Formation energy, longitudinal speed of sound and shear modulus of crystals of three elements

This covers 11 crystals of three elements. For each one the table gives formation energy, longitudinal speed of sound and shear modulus, calculated with SevenNet-l3i5+D3(BJ) in SevenNet.

<table>
<tr><th>crystal</th><th>structure</th><th>formation energy (eV/atom)</th><th>longitudinal speed of sound (km/s)</th><th>shear modulus (GPa)</th></tr>
<tr><td>Na3SbTe4</td><td>I-43m</td><td>-0.56</td><td>1.80</td><td>1.24</td></tr>
<tr><td>Ti2N2O</td><td>Cmc2_1</td><td>-1.81</td><td>5.69</td><td>18.77</td></tr>
<tr><td>Na2SnO2</td><td>P2_12_12_1</td><td>-1.51</td><td>4.02</td><td>23.05</td></tr>
<tr><td>Ga2InAs3</td><td>P6_3mc</td><td>-0.24</td><td>4.09</td><td>24.85</td></tr>
<tr><td>SrSnO2</td><td>P2_1/c</td><td>-2.12</td><td>3.88</td><td>27.20</td></tr>
<tr><td>Ga2InP3</td><td>P6_3mc</td><td>-0.29</td><td>5.07</td><td>33.14</td></tr>
<tr><td>Al3In2P5</td><td>R3m</td><td>-0.40</td><td>5.77</td><td>34.19</td></tr>
<tr><td>HfRhBi</td><td>half-Heusler</td><td>-0.63</td><td>3.90</td><td>35.13</td></tr>
<tr><td>Mg3ZnF8</td><td>Immm</td><td>-3.30</td><td>6.65</td><td>46.19</td></tr>
<tr><td>GdScO3</td><td>Pnma</td><td>-3.62</td><td>6.31</td><td>75.36</td></tr>
<tr><td>Sc4AlN5</td><td>C2/m</td><td>-1.91</td><td>9.62</td><td>138.72</td></tr>
</table>

The highest shear modulus in the table belongs to Sc4AlN5 (138.72 GPa). The lowest belongs to Na3SbTe4 (1.24 GPa). There is a rough trend. A higher longitudinal speed of sound mostly comes with a higher shear modulus. HfRhBi and Ti2N2O are a counterexample. With 5.69 km/s against 3.90 km/s, Ti2N2O has the higher longitudinal speed of sound. But its shear modulus is lower: 18.77 GPa, against 35.13 GPa for HfRhBi.